### Longitudinal speed of sound and transverse speed of sound for a set of crystals that contain sulfur

Here 13 crystals that contain sulfur are compared by their longitudinal speed of sound and transverse speed of sound, each value calculated with PBEsol as implemented in VASP.

\begin{tabular}{lrr}
\hline
crystal & longitudinal speed of sound (km/s) & transverse speed of sound (km/s) \\
\hline
Pb4SeS3 (Pmmm) & 3.6 & 2.0 \\
BaTiS3 (P3m1) & 4.9 & 2.4 \\
Na6SO5 (P3) & 5.0 & 2.4 \\
Ba2SeSO6 (Pm) & 4.3 & 2.4 \\
HfTiSi2S8 (I-4m2) & 6.4 & 3.5 \\
Mg3Se2S (Imm2) & 5.0 & 2.3 \\
Be6Te5S (Cm) & 5.0 & 3.0 \\
NbS (I4\_1md) & 7.0 & 3.9 \\
ZnPbS2 (R-3m) & 4.0 & 1.9 \\
ScMnS2 (P4/mmm) & 5.9 & 3.3 \\
MgZn5S6 (Pmm2) & 5.5 & 2.8 \\
MgPb3S4 (Pm-3m) & 4.0 & 2.3 \\
ZnCd4Se2S3 (Imm2) & 4.1 & 1.9 \\
\hline
\end{tabular}

Longitudinal speed of sound and transverse speed of sound tend to move together here, a higher longitudinal speed of sound mostly coming with a higher transverse speed of sound. Mg3Se2S runs against this trend. Its longitudinal speed of sound is higher than that of Ba2SeSO6 (5.0 km/s against 4.3 km/s), yet its transverse speed of sound is lower (2.3 km/s against 2.4 km/s).